## Formation energy and minimum optical phonon frequency for crystals that contain phosphorus

For 6 crystals that contain phosphorus, the formation energy and minimum optical phonon frequency below were calculated with r2SCAN+D3(BJ) using VASP. The formula, not the calculation, gives the mean atomic mass.

```
crystal  structure  formation energy (eV/atom)  mean atomic mass (u)  min. optical phonon at Γ (cm⁻¹)
PI3           P6_3                      -0.333                 102.9                               30
As3PS6          Pm                      -0.137                  44.8                               43
As3PTe6         Pm                       0.056                 102.1                               43
As3PSe6         Pm                      -0.070                  73.0                               47
P2Te2Se       R-3m                       0.139                  79.2                               61
Al4PN3       P-43m                      -1.169                  22.6                              253
```

Minimum optical phonon frequency and mean atomic mass tend to run opposite ways: a higher minimum optical phonon frequency mostly means a lower mean atomic mass. P2Te2Se is an exception: its minimum optical phonon frequency is higher than that of As3PS6 (61 cm⁻¹ against 43 cm⁻¹), yet its mean atomic mass is higher (79.2 u against 44.8 u). Al4PN3 has the highest minimum optical phonon frequency in the table (253 cm⁻¹), PI3 the lowest minimum optical phonon frequency (30 cm⁻¹). The minimum optical phonon frequency averages 44 cm⁻¹ among the 3 crystals that contain arsenic and 115 cm⁻¹ among the others.